I calculated the band gap, electron affinity and ionisation energy of 7 sheets that contain oxygen with PBE in CP2K. The results are in the table. Before these calculations, the structures were relaxed with rev-vdW-DF2, a different method.

| crystal | form | band gap (eV) | electron affinity (eV) | ionisation energy (eV) |
|---|---|---|---|---|
| WO2F2 | single layer | 2.03 | 6.79 | 8.8 |
| CdMoTeO6 | single layer | 3.22 | 4.79 | 8.0 |
| NiPtO4 | single layer | 0.58 | 6.80 | 7.4 |
| WBr2O2 | single layer | 0.71 | 6.06 | 6.8 |
| WO2 | turned 180°, O over a hollow | 1.18 | 5.10 | 6.3 |
| HfSnO3 | 2 layers | 2.70 | 2.32 | 5.0 |
| SnPbO2 | 2 layers | 1.31 | 2.86 | 4.2 |

On the whole, the electron affinity is larger where the ionisation energy is higher. CdMoTeO6 and WBr2O2 go against this. The ionisation energy of CdMoTeO6 is higher (8.0 eV against 6.8 eV), but its electron affinity is smaller (4.79 eV against 6.06 eV). The ionisation energy ranges from 4.2 eV for SnPbO2 to 8.8 eV for WO2F2.